Below are calculated maximum atomic spin moments for 12 crystals that contain vanadium. Method: r2SCAN+rVV10, program: VASP. These runs start from structures that PBE had already relaxed. Mean atomic mass is listed for reference. It follows from the formula.

```
crystal      structure  mean atomic mass (u)  max. spin moment of an atom (μB)
VPt3            I4/mmm                 159.0                              1.33
VPtSi            P-62m                  91.4                              1.46
HfVSi     half-Heusler                  85.8                              2.89
TiV2WSe8          C2/m                  80.4                              1.77
VWN2            P4/mmm                  65.7                              1.85
Ta2NbVO8          Cmm2                  52.8                              2.29
TaVO4             Cmmm                  49.3                              1.82
TiV2WS8           C2/m                  49.2                              1.40
Nb3VO8            P2/m                  38.1                              1.96
NbVO4             Imm2                  34.6                              1.73
TiNb2VO8          C2/m                  34.4                              1.92
TiNbV2O8          Cmm2                  30.9                              1.51
```

The largest maximum atomic spin moment belongs to HfVSi (2.89 μB), the smallest to VPt3 (1.33 μB). Sorting by maximum atomic spin moment tells little about mean atomic mass. The two look unrelated in this set.